Calculated values of the energy above the bulk, band gap, layer spacing and ionisation energy for 7 sheets that contain bismuth are collected in the table. The calculations used PBE+D3 in CP2K 2026.2.

```
crystal        form  energy above the bulk (J/m²)  band gap (eV)  layer spacing (Å)  ionisation energy (eV)
Bi2S3      2 layers                          0.37           0.70              9.157                   6.342
BiSbTe3    2 layers                          0.34           0.40             10.248                   4.204
Bi2Te3     3 layers                          0.38           0.45             10.233                   5.091
Bi2Se2S    2 layers                          0.38           0.54              9.505                   5.863
Bi2S2O     2 layers                          0.68           0.71             14.036                   5.191
InBiSe3    2 layers                          0.35           0.58              9.468                   5.688
BiSbTe2Se  2 layers                          0.36           0.48             10.107                   5.101
```

In most cases, a crystal with a larger band gap also has a higher ionisation energy. Bi2S2O goes against this tendency. Its band gap is larger than that of Bi2Se2S (0.71 eV against 0.54 eV), yet its ionisation energy, 5.191 eV, is lower than the 5.863 eV of Bi2Se2S. Splitting the table, the 3 crystals that contain tellurium give a mean band gap of 0.44 eV and the remaining ones 0.63 eV. For the band gap, the extremes are Bi2S2O at 0.71 eV and BiSbTe3 at 0.40 eV.